We calculated the density of states near the Fermi level and net spin moment per atom of 10 crystals that contain cobalt with r2SCAN, using VASP. The results are given in the table.

```
crystal            DOS within 0.2 eV of the Fermi level (states/eV per atom)  net moment per atom (μB)
TaCo (CsCl type)                                                       0.306                      0.92
CoCu8 (I4/mmm)                                                         0.322                      0.20
HfCoIrSi2 (Cmme)                                                       0.342                      0.09
Co5PtSi3 (Amm2)                                                        0.504                      0.59
Co3HgC (Pm-3m)                                                         0.509                      0.99
MnCoPdPt (Pmmm)                                                        0.669                      1.69
Fe7Co (Im-3m)                                                          0.672                      2.52
ZnCo3C (Pm-3m)                                                         0.684                      0.92
CoNi2Cu2 (R3m)                                                         0.796                      0.58
CoNi2Si (Heusler)                                                      1.287                      0.47
```

Across the table, the density of states near the Fermi level does not predict the net spin moment per atom in any clear way. Fe7Co and ZnCo3C are close in density of states near the Fermi level (0.672 states/eV per atom, 0.684 states/eV per atom) but not in net spin moment per atom (2.52 μB, 0.92 μB).